A table of band gap on the k-point mesh and maximum atomic spin moment for crystals that contain iron

For this exercise we take 12 crystals that contain iron and tabulate their band gap on the k-point mesh and maximum atomic spin moment, values that were calculated with r2SCAN using VASP 6.6.1. The crystal structures used here had been relaxed beforehand with another method, PBE+U. Gaps under 0.1 eV are given as zero. The mean atomic mass is simply obtained from the formula of each crystal, not from the calculations.

| crystal | structure | gap on the k-point mesh (eV) | max. spin moment of an atom (μB) | mean atomic mass (u) |
|---|---|---|---|---|
| MnFe4O8 | C2/m | 0.00 | 4.42 | 31 |
| Zn4GaFeO7 | P6_3/mmc | 1.16 | 4.17 | 38 |
| Cr2FePtO6 | Cmmm | 0.00 | 4.11 | 45 |
| LiCr3Fe2O8 | R3m | 1.05 | 4.10 | 29 |
| K2V4Fe2O13 | C2/m | 0.00 | 4.04 | 29 |
| BaMn2Fe2O8 | R-3 | 0.97 | 3.89 | 37 |
| LiFe2Ni3O8 | R3m | 0.00 | 3.89 | 30 |
| KSrFeO3 | Cmce | 2.53 | 3.85 | 38 |
| Ba3FeRuO6 | R-3c | 0.00 | 3.83 | 60 |
| KFe2F5 | C2/c | 0.52 | 3.72 | 31 |
| Rb2HfFe3F12 | C2/m | 1.20 | 3.70 | 41 |
| FeNi2P2O8 | P2_1/c | 0.47 | 3.66 | 28 |

Sorting the crystals by band gap on the k-point mesh leaves the maximum atomic spin moment scattered, so within this table the two are not clearly related.